All entries are calculated values: the band gap, electronic permittivity and birefringence of 13 crystals that contain oxygen, computed with r2SCAN+D3(BJ)-ATM using the unnamed plane-wave code. The crystal structures used here had previously been relaxed with r2SCAN.

| crystal | structure | band gap (eV) | electronic relative permittivity | birefringence, extraordinary less ordinary index |
|---|---|---|---|---|
| LaCuO2 | R-3m | 2.73 | 4.57 | -0.138 |
| Sr2ZrTiO6 | I4/m | 3.11 | 4.84 | 0.015 |
| Ga2O3 | R-3c | 3.55 | 4.01 | -0.030 |
| NaZr2BiO6 | R3 | 3.71 | 4.76 | -0.100 |
| Sc2AlInO6 | R3 | 4.53 | 4.09 | -0.053 |
| TiSiO4 | F-43m | 4.58 | 2.46 | 0.000 |
| Y2O3 | P-3m1 | 4.69 | 4.11 | -0.050 |
| AcClO | P4/nmm | 4.84 | 3.77 | -0.036 |
| Ac2BrClO2 | P4mm | 4.85 | 3.90 | -0.038 |
| Sr3Ta2O8 | R-3m | 4.88 | 3.34 | 0.034 |
| Ba3As2O8 | R-3m | 5.15 | 3.29 | 0.017 |
| Ba3Ta2O8 | R-3m | 5.22 | 3.46 | 0.031 |
| Ba3P2O8 | R-3m | 5.93 | 3.11 | -0.006 |

No crystal in the table exceeds the electronic permittivity of Sr2ZrTiO6 (4.84), and none falls below that of TiSiO4 (2.46). Electronic permittivity and band gap are negatively correlated in this set: crystals whose electronic permittivity is higher mostly have a smaller band gap. Ba3Ta2O8 and TiSiO4 run counter to this tendency. With 3.46, Ba3Ta2O8 has a higher electronic permittivity than TiSiO4 with 2.46, but a larger band gap: 5.22 eV compared with 4.58 eV.